Listed are 11 crystals that contain selenium with their shear modulus and transverse speed of sound, as calculated by MACE-MPA-0 in MACE.

| crystal | structure | shear modulus (GPa) | transverse speed of sound (km/s) |
|---|---|---|---|
| Mg6Se5S | C2/m | 42.7 | 3.31 |
| Hf2SeN2 | Immm | 51.7 | 2.43 |
| Zn6TeSe3S2 | Pm | 25.0 | 2.27 |
| Ba4Se3O | Pm-3m | 24.9 | 2.26 |
| Cd4Se3S | Pm-3m | 27.6 | 2.06 |
| GaCuTeSe | P4/mmm | 26.9 | 2.01 |
| GeSnPb2Se4 | P4/mmm | 22.6 | 1.81 |
| Mg8Hg4Te7Se4S | P3m1 | 14.0 | 1.71 |
| Ca2MgSe3 | Cc | 6.9 | 1.54 |
| CdHgSeS | P3m1 | 13.7 | 1.50 |
| GaSbSe3 | Cc | 8.9 | 1.37 |

Of the crystals listed, Mg6Se5S has the highest transverse speed of sound, at 3.31 km/s, and GaSbSe3 the lowest, at 1.37 km/s. A general tendency is seen: as the transverse speed of sound becomes higher, the shear modulus mostly becomes higher too. An exception is seen for Zn6TeSe3S2 and Cd4Se3S: Zn6TeSe3S2 has the higher transverse speed of sound of the two (2.27 km/s against 2.06 km/s), yet its shear modulus is lower (25.0 GPa against 27.6 GPa).